Calculations with PET-OMat-S in UPET provide the volume per atom and density of 7 crystals of space group P-43m, which are given in the table below. The mean atomic mass is not a result of the calculations. It follows directly from the chemical formula.

| crystal | volume per atom (Å³) | density (g/cm³) | mean atomic mass (u) |
|---|---|---|---|
| Mg3HgTe4 | 35.120 | 4.633 | 98 |
| AlIn3Sb4 | 34.844 | 5.114 | 107 |
| Zn3CdSe4 | 25.111 | 5.162 | 78 |
| Si4Ge3Sn | 23.390 | 3.984 | 56 |
| Ga4P3N | 18.301 | 4.376 | 48 |
| Cu4OsN4 | 11.483 | 8.041 | 56 |
| Fe4N | 10.944 | 7.204 | 47 |

A tendency can be seen in the table: a higher mean atomic mass mostly comes with a larger volume per atom. Compare AlIn3Sb4 with Mg3HgTe4. The mean atomic mass is higher for AlIn3Sb4 (107 u, against 98 u), while the volume per atom of AlIn3Sb4 is smaller (34.844 Å³, against 35.120 Å³). A mean volume per atom of 13.576 Å³ is found for the 3 crystals that contain nitrogen, compared with 29.616 Å³ for the rest. Mg3HgTe4 shows the largest volume per atom in the table (35.120 Å³), while the smallest belongs to Fe4N (10.944 Å³).